Crystals that contain scandium compared by band gap and density

We start from 15 crystals that contain scandium. For each of them the table gives the band gap and density, calculated at the optB88-vdW level with SIESTA 5.4.2.

```
crystal	band gap (eV)	density (g/cm³)
LiScH2F2 (R3m)	3.00	2.387
ScB3N4 (Imm2)	0.00	2.641
ScAl3 (Cu3Au type)	0.00	2.968
ScS (NiAs type)	0.00	3.521
Sc2Al3InN6 (P31m)	2.66	3.973
Sc2TiGeO6 (R3)	1.99	4.216
ScAl3In2N6 (P31m)	2.18	4.638
ScV2N2Cl (P-6m2)	0.00	4.668
ScZn2PN4 (I-4)	2.38	4.680
Sc2Ge2Se5 (P-3m1)	1.03	4.815
YScO3 (C2/m)	3.78	4.827
Sc2TlP3 (P-6m2)	0.00	5.078
Sc2AlInN4 (Cmmm)	0.94	5.303
ScGaN2 (R-3m)	1.54	5.537
ScV2IN2 (P-6m2)	0.00	5.789
```

Knowing the band gap of a crystal here tells us little about its density.